For 9 point defects in crystals that contain carbon, the table gives the maximum gap near the Fermi level and distance to the site's neighbours that PBEsol calculations in GPAW 26.7.0 yield.

```
crystal  crystal structure                      defect  max. gap near the Fermi level (eV)  mean distance to neighbours (Å)
LiC                   Immm  Na-doped, cell of 32 atoms                                 3.3                           2.5025
LaCO                  C2/m   Y-doped, cell of 24 atoms                                 2.8                           2.2904
SiGe3C4              P-43m  In-doped, cell of 32 atoms                                 1.5                           2.1570
Al2CS                  R3m  As-doped, cell of 28 atoms                                 1.0                           2.3910
TiSiC2                P3m1                    11.1% Bi                                 0.8                           2.1967
VGaC2                  R3m   W-doped, cell of 28 atoms                                 0.6                           1.9700
SiC                 P6_3mc  Se-doped, cell of 48 atoms                                 0.4                           2.0444
CsBC7                 Amm2                     3.57% P                                 0.4                           1.7027
Si3SnC4               P3m1                     6.25% N                                 0.3                           1.9635
```

The maximum gap near the Fermi level and the distance to the site's neighbours tend to rise together: a larger maximum gap near the Fermi level usually comes with a larger distance to the site's neighbours. Y-doped LaCO runs against this tendency: its maximum gap near the Fermi level is larger than that of As-doped Al2CS (2.8 eV against 1.0 eV), yet its distance to the site's neighbours is smaller (2.2904 Å against 2.3910 Å). The distance to the site's neighbours ranges from 1.7027 Å for CsBC7 with 3.57% P to 2.5025 Å for Na-doped LiC.